## A computational survey of shear modulus, bulk modulus and density in crystals of two elements

Calculated values of the shear modulus, bulk modulus and density are presented for 6 crystals of two elements. The calculations were carried out with the unnamed code at the r2SCAN+rVV10 level.

| crystal | structure | shear modulus (GPa) | bulk modulus (GPa) | density (g/cm³) |
|---|---|---|---|---|
| NiO | rock salt | 100.67 | 223 | 6.8 |
| SiGe | Imm2 | 63.12 | 87 | 3.9 |
| Sc2O3 | R-3c | 89.68 | 193 | 3.9 |
| RuSb2 | Pnnm | 90.65 | 131 | 9.0 |
| CdI2 | P3m1 | 9.38 | 19 | 5.6 |
| CO2 | rutile | 5.38 | 11 | 1.8 |

A higher shear modulus is, for the most part, accompanied by a higher density. Sc2O3 and CdI2 run counter to this tendency. The shear modulus of Sc2O3 (89.68 GPa) exceeds that of CdI2 (9.38 GPa), whereas the density of Sc2O3 (3.9 g/cm³) is lower than that of CdI2 (5.6 g/cm³). For Sc2O3 and RuSb2, the shear modulus differs only slightly (89.68 GPa versus 90.65 GPa), while the density differs clearly (3.9 g/cm³ versus 9.0 g/cm³).